Below are 20 crystals of space group P3m1 with their formation energy, maximum zone-centre phonon frequency without LO shift and density. The values come from PBEsol calculations run in the unnamed plane-wave code. Unlike the other columns, the mean atomic mass needs no calculation. The formula fixes it.

```
crystal,formation energy (eV/atom),"max. phonon at Γ, no LO shift (cm⁻¹)",density (g/cm³),mean atomic mass (u)
Cd2Pb2Te3Se,-0.282,148.4,6.05,137.6
Hg2TeSe,-0.157,160.6,7.97,151.9
InAgAu2,0.004,167.6,14.04,154.2
Cd3Hg3Te4Se2,-0.302,176.4,6.89,133.9
Cd4Se3S,-0.582,271.9,5.48,89.8
Mg2ZnCdTe4,-0.589,277.3,4.75,92.1
AlIn2Sb2P,-0.127,406.6,4.98,88.5
Al2In4As5P,-0.255,416.8,4.92,76.6
AlGa2AsP2,-0.421,424.8,3.99,50.5
Si7Pb5,0.420,445.9,6.25,102.7
In6PN5,0.048,552.2,6.48,65.8
TaMoAsC,-0.222,557.7,11.33,91.0
MgHgO2,-1.395,562.5,7.44,64.2
Ga2PN,-0.225,564.1,4.93,46.1
ZrTiVN3,-1.614,601.8,6.54,38.7
Y3ScGa4In4N12,-0.555,606.0,7.12,50.7
Sc2GaN3,-1.337,668.6,4.48,33.6
AlInCO,-0.425,690.0,4.99,42.5
Ta2NbSiC4,0.041,729.5,8.50,66.4
AlAsN2,-0.270,842.9,3.97,32.5
```

The maximum zone-centre phonon frequency without LO shift is highest for AlAsN2, at 842.9 cm⁻¹, and lowest for Cd2Pb2Te3Se, at 148.4 cm⁻¹. The maximum zone-centre phonon frequency without LO shift mostly runs against the mean atomic mass. A higher mean atomic mass usually comes with a lower maximum zone-centre phonon frequency without LO shift. Compare Ta2NbSiC4 with Ga2PN. With 66.4 u against 46.1 u, Ta2NbSiC4 has the higher mean atomic mass. Its maximum zone-centre phonon frequency without LO shift, however, is higher, at 729.5 cm⁻¹ against 564.1 cm⁻¹. Si7Pb5 and Cd4Se3S also go against the tendency. Si7Pb5 has the higher mean atomic mass (102.7 u against 89.8 u), yet its maximum zone-centre phonon frequency without LO shift is higher than that of Cd4Se3S: 445.9 cm⁻¹ against 271.9 cm⁻¹.